We calculated the formation energy and density for 12 crystals that contain magnesium and collected the results in the table below. The method was r2SCAN, and the program was GPAW 26.7.0.

```
crystal,structure,formation energy (eV/atom),density (g/cm³)
MgB,P6_3/mmc,0.2534,2.205
MgGeO2,R-3m,-1.6477,4.736
MgSnP2,R3m,-0.3450,3.388
MgZnS2,P4/mmm,-1.1834,3.771
Li2MgPb,P6_3/mmc,-0.3281,4.519
Mg2AgGe,F-43m,0.0789,4.992
Mg3CdO4,P-4m2,-2.3908,4.010
LiMgHgPd,F-43m,-0.4487,8.275
MgCdHgS3,P3m1,-0.9080,4.848
Mg4TeSe3,Pm-3m,-1.2990,4.346
Mg2AlCuSe4,I-42m,-1.0979,3.942
MgSe,NiAs type,-1.4516,4.170
```

In this set of crystals, the formation energy told us little about the density. We saw no clear pattern between them. The highest formation energy in the table belonged to MgB, with 0.2534 eV/atom, and the lowest to Mg3CdO4, with -2.3908 eV/atom.

We should add that not every crystal in this list is known to be makeable. Calculations like ours do not show this, and some of the crystals exist only on paper.